The volume per atom, formation energy and density of 13 crystals of space group Cmmm were computed with SevenNet 0.13.0, using SevenNet-0, and are shown in the following table. Unlike the other columns, the mean atomic mass is taken from the formula, not from the calculations.

| crystal | volume per atom (Å³) | mean atomic mass (u) | formation energy (eV/atom) | density (g/cm³) |
|---|---|---|---|---|
| TaW3 | 16.676 | 183.12 | −0.1096 | 18.235 |
| Hf4CN | 15.992 | 123.33 | −0.9988 | 12.806 |
| TaWSi4 | 14.387 | 79.52 | −0.3756 | 9.179 |
| Cs4HCl2F | 35.613 | 77.82 | −1.6311 | 3.628 |
| TaBiO4 | 14.575 | 75.65 | −2.1540 | 8.620 |
| NbWSi4 | 14.430 | 64.85 | −0.4183 | 7.462 |
| Zr3HfN4 | 12.153 | 63.52 | −1.7323 | 8.680 |
| Sr3HfSn2O9 | 14.017 | 54.85 | −2.6250 | 6.498 |
| AlGaIn2N4 | 11.566 | 47.80 | −0.0650 | 6.862 |
| Sr3Zr2TiO9 | 14.011 | 42.48 | −3.2048 | 5.035 |
| Co3NiSi8 | 12.985 | 38.35 | −0.4625 | 4.904 |
| La2ScAl3O9 | 10.631 | 36.51 | −3.1889 | 5.703 |
| YAl7N8 | 9.266 | 24.36 | −1.1729 | 4.366 |

Of the crystals in the table, TaW3 has the highest density (18.235 g/cm³) and Cs4HCl2F the lowest (3.628 g/cm³). As a rule, the density is higher where the mean atomic mass is higher, though the rule is not strict. The tendency does not hold for Cs4HCl2F and AlGaIn2N4. With 77.82 u against 47.80 u, Cs4HCl2F has the higher mean atomic mass, but with 3.628 g/cm³ against 6.862 g/cm³, its density is lower. Cs4HCl2F has the heavier atoms and still the lower density. The volume per atom explains this fully: 35.613 Å³ for Cs4HCl2F, against 11.566 Å³ for AlGaIn2N4. With density given by mean atomic mass over volume per atom, the volume difference wins. Calculations of this kind do not show whether all of these crystals can be made, and some of them exist only on paper.